Listed below are the calculated volume per atom, density and formation energy of 9 crystals of space group C2/m that contain selenium. The calculations were done with PBE in GPAW 26.7.0. The mean atomic mass is given for reference. It depends only on the formula and was not computed.

| crystal | volume per atom (Å³) | density (g/cm³) | mean atomic mass (u) | formation energy (eV/atom) |
|---|---|---|---|---|
| Ni5Se8 | 17.8 | 6.64 | 71.2 | -0.276 |
| Ge6SeS5 | 20.4 | 4.57 | 56.3 | -0.219 |
| Ge8Te3Se2S3 | 23.6 | 5.37 | 76.1 | -0.143 |
| MgHfZnSe4 | 24.2 | 5.73 | 83.4 | -0.980 |
| Sn6SeS5 | 25.3 | 5.19 | 79.3 | -0.409 |
| Cd2TeSe | 26.4 | 6.78 | 107.8 | -0.373 |
| Pb6SeS5 | 27.5 | 7.46 | 123.5 | -0.548 |
| Sn5Te4Se | 31.6 | 6.21 | 118.3 | -0.303 |
| Pb3TeSe2 | 31.6 | 7.94 | 151.2 | -0.498 |

The volume per atom increases at each step of the series Ge6SeS5 20.4 Å³, Sn6SeS5 25.3 Å³, Pb6SeS5 27.5 Å³, in which one element moves down its group while the rest stays the same. In most cases, a higher mean atomic mass goes together with a larger volume per atom. A comparison of Ni5Se8 with Ge6SeS5 runs against this tendency: Ni5Se8 has a higher mean atomic mass (71.2 u against 56.3 u), and yet its volume per atom, 17.8 Å³, is smaller than the 20.4 Å³ of Ge6SeS5. Averaged over the 4 crystals that contain tellurium, the volume per atom is 28.3 Å³. For the others, the mean is 23.0 Å³.